### Point defects in crystals that contain lanthanum: outward shift of the neighbours and maximum shift of a host atom

These 10 point defects in crystals that contain lanthanum are listed with their outward shift of the neighbours and maximum shift of a host atom, which we calculated with MACE-MPA-0 in MACE 0.3.16.

| crystal | crystal structure | defect | mean outward shift of neighbours (Å) | max. shift of a host atom (Å) |
|---|---|---|---|---|
| LaAl2BiO6 | I-42m | La-on-Bi antisite, cell of 40 atoms | -0.01 | 0.07 |
| LaPtBi | half-Heusler | Pt vacancy, cell of 23 atoms | -0.05 | 0.11 |
| LaCe2O3 | P-3m1 | Ce vacancy, cell of 23 atoms | 0.11 | 0.14 |
| LaFeSi | P4/nmm | La vacancy, cell of 23 atoms | -0.01 | 0.08 |
| LaMgAlAu | F-43m | La-on-Al antisite, cell of 32 atoms | 0.14 | 0.20 |
| LaSbTe | P4/nmm | Te vacancy, cell of 23 atoms | 0.10 | 0.15 |
| La2Se2S | P-6m2 | Se vacancy, cell of 34 atoms | 0.16 | 1.28 |
| La2MnFeSi2 | P-4m2 | Mn vacancy, cell of 23 atoms | -0.06 | 0.15 |
| ThLaPt4Si4 | Cmmm | Pt-on-Si antisite (site 2 of 2), cell of 30 atoms | 0.19 | 0.23 |
| LaSb | rock salt | Sb vacancy, cell of 31 atoms | 0.12 | 0.12 |

Sort by maximum shift of a host atom and the outward shift of the neighbours mostly climbs along, though a few crystals step out of line. The Mn vacancy in La2MnFeSi2 breaks this: its maximum shift of a host atom is larger than that of the La-on-Bi antisite in LaAl2BiO6, 0.15 Å against 0.07 Å, yet its outward shift of the neighbours is smaller, -0.06 Å against -0.01 Å. The largest maximum shift of a host atom belongs to the Se vacancy in La2Se2S, at 1.28 Å, and the smallest maximum shift of a host atom to the La-on-Bi antisite in LaAl2BiO6, at 0.07 Å.